**Table of elastic constant C13, elastic constant C33 and maximum zone-centre phonon frequency without LO shift: crystals of space group R-3m**

Listed below are elastic constant C13, elastic constant C33 and maximum zone-centre phonon frequency without LO shift of 7 crystals of space group R-3m. All values were calculated with vdW-DF-cx using SIESTA 5.4.2.

```
crystal	C13 (GPa)	C33 (GPa)	max. phonon at Γ, no LO shift (cm⁻¹)
ScInN2	99	347.29	573.42
Cu3AgO2	94	121.15	624.47
Ba2CuO2F	38	43.15	621.05
Sb2Te3	35	64.01	165.36
Sb2S3	23	42.35	289.15
Sb2Se3	22	37.13	208.07
Cd2I3Cl	9	21.08	181.10
```

Broadly, elastic constant C13 rises with maximum zone-centre phonon frequency without LO shift. The tendency fails for Sb2Se3 and Sb2Te3: maximum zone-centre phonon frequency without LO shift 208.07 cm⁻¹ against 165.36 cm⁻¹, elastic constant C13 22 GPa against 35 GPa. The crystal with the higher maximum zone-centre phonon frequency without LO shift, Sb2Se3, has the lower elastic constant C13. For Sb2S3 289.15 cm⁻¹, Sb2Se3 208.07 cm⁻¹, Sb2Te3 165.36 cm⁻¹, which differ only in one element from the same group, the maximum zone-centre phonon frequency without LO shift falls steadily. Of all entries, Cu3AgO2 has the highest maximum zone-centre phonon frequency without LO shift (624.47 cm⁻¹) and Sb2Te3 the lowest (165.36 cm⁻¹). With maximum zone-centre phonon frequency without LO shift 624.47 cm⁻¹ for Cu3AgO2 and 621.05 cm⁻¹ for Ba2CuO2F, the two are close, yet their elastic constants C13 differ clearly: 94 GPa against 38 GPa.